Minimum optical phonon frequency, lattice parameter c and bulk modulus for crystals of space group P-4m2

Covered here: 7 crystals of space group P-4m2, each with its minimum optical phonon frequency, lattice parameter c and bulk modulus as calculated by revPBE in SIESTA 5.4.2.

| crystal | min. optical phonon at Γ (cm⁻¹) | c (Å) | bulk modulus (GPa) |
|---|---|---|---|
| InBN2 | 239.1 | 4.724 | 192 |
| Al2PN | 207.6 | 4.956 | 110 |
| GaBP2 | 164.9 | 5.233 | 100 |
| Ge3C | 103.8 | 5.372 | 81 |
| InBP2 | 117.6 | 5.637 | 86 |
| InAlN2 | 194.6 | 4.788 | 141 |
| ScInN2 | 158.2 | 4.952 | 122 |

Values of minimum optical phonon frequency range from 103.8 cm⁻¹ for Ge3C up to 239.1 cm⁻¹ for InBN2. Crystals with a higher bulk modulus mostly have a higher minimum optical phonon frequency as well, though not without exceptions. InAlN2 and Al2PN run against this tendency: InAlN2 has the higher bulk modulus of the two (141 GPa against 110 GPa), yet its minimum optical phonon frequency is lower (194.6 cm⁻¹ against 207.6 cm⁻¹). Mean minimum optical phonon frequency: 199.9 cm⁻¹ for the 4 crystals that contain nitrogen, 128.8 cm⁻¹ for the others.